# Table of crystals of space group P-3m1 with net spin moments per atom

The table holds 9 crystals of space group P-3m1. It lists their net spin moments per atom. The unnamed code was used to compute these with HSE06. A separate relaxation with rVV10 gave the crystal structures. The mean atomic mass does not come from the calculations. The formula fixes it.

| crystal | net moment per atom (μB) | mean atomic mass (u) |
|---|---|---|
| CrTe2 | 0.88 | 102.40 |
| FeH2O2 | 0.80 | 17.97 |
| MnGa2S4 | 0.71 | 46.09 |
| CrS2 | 0.71 | 38.71 |
| ReSnSe2S2 | 0.50 | 87.83 |
| VSe2 | 0.40 | 69.63 |
| NiH2O2 | 0.40 | 18.54 |
| V3Se2S4 | 0.36 | 48.78 |
| Ga2CoS4 | 0.14 | 46.66 |

CrTe2 has the largest net spin moment per atom in the table, at 0.88 μB. Ga2CoS4 has the smallest, at 0.14 μB. The mean atomic mass and the net spin moment per atom seem unrelated in this set.